Using the unnamed code with r2SCAN, the formation energy and mean nearest-neighbour distance were calculated for 7 crystals of three elements. The table shows the results. The mean atomic mass follows from the chemical formula alone and did not need any calculation.

```json
[
  {"crystal": "LaYAl6 (P-6m2)", "formation energy (eV/atom)": -0.4696, "mean atomic mass (u)": 48.71, "mean nearest-neighbour distance (Å)": 2.8480},
  {"crystal": "TiMo2N3 (P6_3/mmc)", "formation energy (eV/atom)": -0.9099, "mean atomic mass (u)": 46.96, "mean nearest-neighbour distance (Å)": 2.1455},
  {"crystal": "AlBN2 (P3m1)", "formation energy (eV/atom)": -1.1036, "mean atomic mass (u)": 16.45, "mean nearest-neighbour distance (Å)": 1.6558},
  {"crystal": "Zr5Si2C3 (R-3m)", "formation energy (eV/atom)": -0.9259, "mean atomic mass (u)": 54.83, "mean nearest-neighbour distance (Å)": 2.4140},
  {"crystal": "Cs2PtCl4 (P4/mmm)", "formation energy (eV/atom)": -1.6208, "mean atomic mass (u)": 86.10, "mean nearest-neighbour distance (Å)": 2.6704},
  {"crystal": "Ta2BP (R-3m)", "formation energy (eV/atom)": -0.7107, "mean atomic mass (u)": 100.92, "mean nearest-neighbour distance (Å)": 2.3517},
  {"crystal": "ScNbO4 (P-4m2)", "formation energy (eV/atom)": -3.2304, "mean atomic mass (u)": 33.64, "mean nearest-neighbour distance (Å)": 2.0057}
]
```

A larger mean nearest-neighbour distance mostly goes with a higher mean atomic mass in this table. The tendency does not hold for LaYAl6 and Ta2BP: LaYAl6 has the larger mean nearest-neighbour distance, 2.8480 Å against 2.3517 Å, but a lower mean atomic mass, 48.71 u against 100.92 u.